The table below holds the shear modulus, minimum optical phonon frequency and elastic constant C11 for 19 crystals of four elements. All values are computed with PBE in the unnamed code.

```
crystal              shear modulus (GPa)  min. optical phonon at Γ (cm⁻¹)  C11 (GPa)
MgHfAl2O6 (P4/mmm)                   114                          -219.88        386
TiNbAl2Ru4 (R-3m)                    103                           140.07        356
KHf2TiO6 (Fm-3m)                      81                          -313.98        344
MnAlCoSi (F-43m)                     113                           237.38        343
HfAl2SnO6 (P4/mmm)                   116                          -217.64        332
Li2TaAsO6 (R-3)                      112                            66.72        298
ScAlB2N4 (P-42m)                      75                           250.40        297
HfCd2SnO6 (R3)                        73                            73.63        287
TiSnPb2O6 (P4mm)                      35                            22.16        237
ZnIn2SiO6 (P-6m2)                     18                            64.63        183
LaGaBi2O6 (R3)                        34                            93.09        181
MgTiTlAg (F-43m)                      31                            84.33         99
NaSc2AgTe4 (P4/mmm)                   24                           -48.60         98
Zn2PbSe2S (P-3m1)                     25                          -116.45         91
CuSnPF (P4/mmm)                       34                           -43.98         87
GaIn2Sb2P (P3m1)                      24                            34.98         79
ZnPbSeS (R3m)                         15                            39.16         66
CsBa2AsBr2 (P-6m2)                    10                            28.23         34
K4ZnAsP (R3m)                          8                            43.48         29
```

The minimum optical phonon frequency is highest for ScAlB2N4, at 250.40 cm⁻¹, and lowest for KHf2TiO6, at -313.98 cm⁻¹. Across this table, the elastic constant C11 shows no clear dependence on the minimum optical phonon frequency. For the 4 crystals that contain hafnium, the minimum optical phonon frequency averages -169.47 cm⁻¹, against 59.71 cm⁻¹ for the remaining ones.

In this table, a negative frequency stands for an imaginary one. An imaginary frequency means that the structure is not stable in this form.